Point defects in crystals that contain silicon: distance to the site's neighbours and density of states near the Fermi level

For 13 point defects in crystals that contain silicon, the table gives the distance to the site's neighbours and density of states near the Fermi level as calculated with PBE in CP2K 2026.2.

```
crystal     crystal structure                                           defect  mean distance to neighbours (Å)  DOS within 0.4 eV of the Fermi level (states/eV per atom)
Si2GeC                 Pmn2_1                                            25% P                            2.312                                                      0.107
Si3Ge2C                  Imm2                                            10% P                            2.345                                                      0.103
Si3C                    P-4m2                                         8.33% Sb                            2.483                                                      0.144
Si2Ge3Pb                   Cm                                           25% Al                            2.508                                                      0.196
Ba3Al2Si2                Immm                                           25% Ge                            2.617                                                      0.457
TiSi                     Pnma                                         12.5% Ge                            2.622                                                      0.422
SiSn                      R3m                                           20% Ga                            2.647                                                      0.229
Ni3PtSi4                   R3                                         6.25% Al                            2.688                                                      0.388
PdPtSi2                Pmc2_1  25% As, +2.4% biaxial strain in the (010) plane                            2.704                                                      0.349
Si2GeSn                  P3m1                                         12.5% Bi                            2.720                                                      0.148
NiPt3SiGe3                 Pm                                         8.33% Pd                            2.745                                                      0.331
LaTi3Si4                   Pm                                         6.25% Sb                            2.865                                                      0.617
Ni5Pt3Si4                P3m1                                           25% Bi                            3.078                                                      0.490
```

The density of states near the Fermi level and the distance to the site's neighbours mostly go up together in this table. The tendency fails for Ba3Al2Si2 with 25% Ge against Si2GeSn with 12.5% Bi: the density of states near the Fermi level of Ba3Al2Si2 with 25% Ge is higher (0.457 states/eV per atom versus 0.148 states/eV per atom), and still its distance to the site's neighbours is smaller (2.617 Å versus 2.720 Å).